This table gives the maximum zone-centre phonon frequency without LO shift and band gap of 11 crystals of four elements as calculated with PBEsol in GPAW.

| crystal | structure | max. phonon at Γ, no LO shift (cm⁻¹) | band gap (eV) |
|---|---|---|---|
| NaCSN | R3m | 2051.2 | 3.7 |
| ZrSiN2F2 | Fdd2 | 1034.9 | 3.0 |
| MgTaNbO6 | P4_2nm | 860.9 | 2.5 |
| CaMgSi2O6 | R-3 | 792.1 | 5.2 |
| Cs2InBiF6 | Fm-3m | 419.4 | 1.8 |
| SrAlGaSe4 | P4/nbm | 396.3 | 1.6 |
| K2AgSbCl6 | Fm-3m | 283.5 | 1.0 |
| KNaGa2Te4 | I422 | 227.8 | 0.3 |
| GaIn3Sb2As2 | Pmm2 | 224.9 | 0.0 |
| AgSn2AsBr2 | P-6m2 | 161.8 | 0.0 |
| CsRbHfI6 | F-43m | 153.4 | 2.0 |

No crystal here exceeds NaCSN in maximum zone-centre phonon frequency without LO shift, which reaches 2051.2 cm⁻¹, and none falls below CsRbHfI6, which comes to 153.4 cm⁻¹. The band gap and the maximum zone-centre phonon frequency without LO shift move mostly in the same direction: a larger band gap usually goes with a higher maximum zone-centre phonon frequency without LO shift. The tendency does not hold for CsRbHfI6 compared with K2AgSbCl6. With 2.0 eV its band gap is larger than the 1.0 eV of K2AgSbCl6, while its maximum zone-centre phonon frequency without LO shift of 153.4 cm⁻¹ is lower than 283.5 cm⁻¹.